**Calculated density and lattice parameter a for a set of crystals of space group P2/m that contain tellurium**

The table below lists the density and lattice parameter a of 7 crystals of space group P2/m that contain tellurium, calculated with AM05 in SIESTA.

```
crystal,density (g/cm³),a (Å)
Bi4P4TeS5,6.0,7.746
Bi4P4Te3S3,6.7,6.481
Bi2P2Te2S,7.0,6.714
TaPt2SnTe8,8.6,5.811
PdPtTe2Se2,8.7,5.112
PdPtTe4,9.1,5.169
TaPt2WTe8,9.3,5.969
```

The highest density in the table, 9.3 g/cm³, is found for TaPt2WTe8. At the other end, Bi4P4TeS5 has the lowest density, 6.0 g/cm³. In this set, a larger lattice parameter a generally comes with a lower density, although the relation is not strict. The trend has exceptions. TaPt2WTe8 has a larger lattice parameter a than PdPtTe2Se2 (5.969 Å against 5.112 Å), yet its density, 9.3 g/cm³, is higher than that of PdPtTe2Se2, 8.7 g/cm³. The 3 crystals that contain sulfur have a mean density of 6.6 g/cm³, compared with 8.9 g/cm³ for the rest.